Ran 12 crystals that contain niobium in VASP 6.6.1 with HSE06. The table lists the resulting band gap and mean nearest-neighbour distance.

| crystal | structure | band gap (eV) | mean nearest-neighbour distance (Å) |
|---|---|---|---|
| Nb6AlSn | Pm-3 | 0.0 | 2.6016 |
| LiNbO3 | P4mm | 3.5 | 1.9100 |
| NbSi2 | I4/mmm | 0.0 | 2.6692 |
| Li3NbO4 | I-43m | 5.7 | 1.9695 |
| CaNbNO2 | P4mm | 3.4 | 1.9960 |
| KNaNb2O6 | Pmma | 2.9 | 2.1340 |
| NbRuAs | half-Heusler | 1.0 | 2.5535 |
| NbAlO4 | P2_12_12 | 3.9 | 1.9122 |
| CsNbO3 | P4mm | 3.1 | 2.1077 |
| KNaNb2O6 | P4/mmm | 2.9 | 2.1400 |
| NbRuBi | half-Heusler | 1.1 | 2.6980 |
| KNbSe3 | cubic perovskite | 0.0 | 2.7473 |

Similar mean nearest-neighbour distance, different band gap: Li3NbO4 (1.9695 Å, 5.7 eV) and CaNbNO2 (1.9960 Å, 3.4 eV). Mean nearest-neighbour distance and band gap tend to move in opposite directions here. There are exceptions. One case that does not fit: Li3NbO4 against LiNbO3. The mean nearest-neighbour distance of Li3NbO4 is larger (1.9695 Å against 1.9100 Å). Its band gap is larger (5.7 eV against 3.5 eV). Split the table. The 7 crystals that contain oxygen have a mean band gap of 3.6 eV. The remaining ones have 0.4 eV.